## Comparing maximum zone-centre phonon frequency without LO shift and density across crystals that contain molybdenum

I calculated the maximum zone-centre phonon frequency without LO shift and density of 15 crystals that contain molybdenum with LDA. The program used was VASP. The results are collected in the table.

```
crystal,"max. phonon at Γ, no LO shift (cm⁻¹)",density (g/cm³)
MoC (rock salt),411.24,8.92
MoP (WC type),415.53,7.53
NiMo3 (Pm-3n),313.92,10.39
WMoS4 (P-6m2),472.47,6.60
ZrMo2N3 (P6_322),599.39,8.70
MoPb2 (P6_222),161.84,13.40
Nb3Mo (Fm-3m),248.20,9.43
MoS2 (P6_3/mmc),474.46,5.21
W3MoO12 (I4mm),1057.82,6.38
Li2TiMoO6 (R-3),886.39,4.38
MoSe2 (P6_3/mmc),356.01,7.22
W2MoSi6 (C222),423.96,8.86
MoAsBr (R3m),311.81,7.21
MoTeSe (P-6m2),342.02,7.74
AlOs2Mo (Heusler),320.43,14.90
```

The columns for density and maximum zone-centre phonon frequency without LO shift show a trend. The maximum zone-centre phonon frequency without LO shift mostly decreases as the density increases. The trend does not hold for MoC and MoAsBr. MoC has a density of 8.92 g/cm³, while MoAsBr has 7.21 g/cm³. However, MoC has a maximum zone-centre phonon frequency without LO shift of 411.24 cm⁻¹, which is higher than the 311.81 cm⁻¹ of MoAsBr.